The table below lists the band gap and mean nearest-neighbour distance of 12 films that contain zirconium, as calculated with r2SCAN+D3(BJ) in the unnamed code.

| crystal | crystal structure | film | band gap (eV) | mean nearest-neighbour distance (Å) |
|---|---|---|---|---|
| ScZrTaO6(100) | P4_2nm | 9.6 Å | 4.1 | 1.954 |
| ZrTiO4(100) | Pmma | 3.9 Å | 3.3 | 1.896 |
| Zr5S2O8(101) | – | 15 Å, S at the surface | 2.6 | 2.164 |
| ZrSO(100) | P4/nmm | 9.0 Å | 1.9 | 2.294 |
| ZrHfO4(100) | Pmmn | 7.2 Å | 4.1 | 2.013 |
| ZrAl3(100) | I4/mmm | 8.0 Å | 0.0 | 2.812 |
| Zr4AgAu(110) | P4/mmm | 6.9 Å | 0.0 | 2.911 |
| LiZrTa(10-10) | P6_3/mmc | 16.5 Å | 0.0 | 2.636 |
| Zr3Si(100) | P4_2/n | 10.9 Å | 0.0 | 2.741 |
| Zr2SiGe(100) | Pmn2_1 | 11.5 Å | 0.0 | 2.596 |
| Zr3O2(10-11) | R-3c | 6.9 Å | 0.0 | 2.161 |
| ZrO2(101) | – | 15 Å, O at the surface | 4.2 | 2.072 |

The mean nearest-neighbour distance ranged from 1.896 Å for ZrTiO4(100) to 2.911 Å for Zr4AgAu(110). Crystals with a larger mean nearest-neighbour distance tended to have a smaller band gap. This tendency did not hold for ZrO2(101) and ZrTiO4(100). Although ZrO2(101) had the larger mean nearest-neighbour distance (2.072 Å against 1.896 Å), its band gap of 4.2 eV was larger than the 3.3 eV of ZrTiO4(100). With almost the same mean nearest-neighbour distance (2.164 Å against 2.161 Å), Zr5S2O8(101) and Zr3O2(10-11) still differed markedly in band gap (2.6 eV against 0.0 eV).